### Minimum direct gap and formation energy in crystals of space group Cmmm

This table covers 8 crystals of space group Cmmm. Its columns hold the minimum direct gap and formation energy, which we obtain from r2SCAN calculations in the unnamed plane-wave code.

```
crystal      minimum direct gap (eV)  formation energy (eV/atom)
ZrHfO4                           4.2                       -3.72
Ba4SrZr5O15                      3.9                       -3.59
Ta2O5                            3.3                       -3.07
HfSiSn2O8                        3.0                       -2.50
MgBeC4                           2.9                        0.47
Ti2SnPb3O9                       2.7                       -2.20
TaNbO5                           1.8                       -2.82
W2MoO9                           1.3                       -2.16
```

The formation energy is highest for MgBeC4 and lowest for ZrHfO4: 0.47 eV/atom against -3.72 eV/atom. The formation energy and the minimum direct gap mostly move in opposite directions in this table. Compare MgBeC4 and TaNbO5. The formation energy of MgBeC4 is higher, 0.47 eV/atom against -2.82 eV/atom, but its minimum direct gap is larger: 2.9 eV against 1.8 eV. With a formation energy of -2.20 eV/atom for Ti2SnPb3O9 and -2.16 eV/atom for W2MoO9, the two are close. Their minimum direct gap is not: 2.7 eV and 1.3 eV. These calculations do not show which of the crystals can actually be made, and some are known only on paper.